The density and volume per atom of crystals of two elements

Using PBE+rVV10 in VASP 6.6.1, we calculated the density and volume per atom of 14 crystals of two elements, and the results are collected in the table below. The mean atomic mass in the table is not a calculated result, but follows directly from each formula.

```
crystal,structure,density (g/cm³),volume per atom (Å³),mean atomic mass (u)
SiC,zinc blende,3.2,10.4,20
GaN,wurtzite,6.0,11.7,42
HfO2,rutile,9.3,12.6,70
ZnCu,CsCl type,8.4,12.8,64
CdO,rock salt,7.9,13.4,64
TiSi2,Fddd,4.1,14.1,35
MoSe2,P6_3/mmc,6.7,20.8,85
GaAs,zinc blende,5.1,23.4,72
MoTe2,P6_3/mmc,7.7,25.3,117
CdS,wurtzite,4.7,25.7,72
Mg3Sb2,P-3m1,4.0,26.3,63
HgS,zinc blende,7.3,26.5,116
FeI2,CdI2 type,5.5,31.1,103
LaTe,rock salt,6.6,33.6,133
```

The mean atomic mass and the volume per atom move together for most of these crystals, a higher mean atomic mass generally coming with a larger volume per atom. The trend is not without exceptions. The mean atomic mass of MoSe2 is higher than that of Mg3Sb2, 85 u compared with 63 u, but the volume per atom of MoSe2 is smaller: 20.8 Å³ against 26.3 Å³. CdO and Mg3Sb2 have almost the same mean atomic mass, 64 u and 63 u, yet their volume per atom differs clearly: 13.4 Å³ against 26.3 Å³. LaTe has the largest volume per atom in the table, 33.6 Å³, and SiC the smallest volume per atom, 10.4 Å³.